# Computed volume per atom and minimum direct gap for crystals that contain hafnium

The table below lists the volume per atom and minimum direct gap of 9 crystals that contain hafnium, calculated with LDA in SIESTA.

```
crystal            volume per atom (Å³)  minimum direct gap (eV)
ZrHfSe2S2 (Pm)                    21.88                     0.43
ZrHfS4 (P2/m)                     20.76                     0.64
HfWO5 (I4mm)                      18.84                     1.32
HfSn3O8 (P2/m)                    12.08                     1.47
HfSnO4 (Pmn2_1)                   12.13                     2.11
Zr2HfTiO8 (P-42m)                 10.48                     3.39
HfO2 (P2_1/c)                     11.01                     4.00
HfSi2O6 (C222)                    16.47                     5.18
Li8HfO6 (R-3)                      8.51                     5.73
```

Among these crystals, the volume per atom is largest for ZrHfSe2S2 (21.88 Å³) and smallest for Li8HfO6 (8.51 Å³). The volume per atom and the minimum direct gap tend to move in opposite directions: crystals with a larger volume per atom mostly show a smaller minimum direct gap.

Compared with HfSn3O8, HfSi2O6 has the larger volume per atom (16.47 Å³ against 12.08 Å³) and nevertheless the larger minimum direct gap (5.18 eV against 1.47 eV), contrary to the tendency. Separating the 3 crystals that contain zirconium from the remainder gives mean values of the volume per atom of 17.71 Å³ and 13.17 Å³, respectively.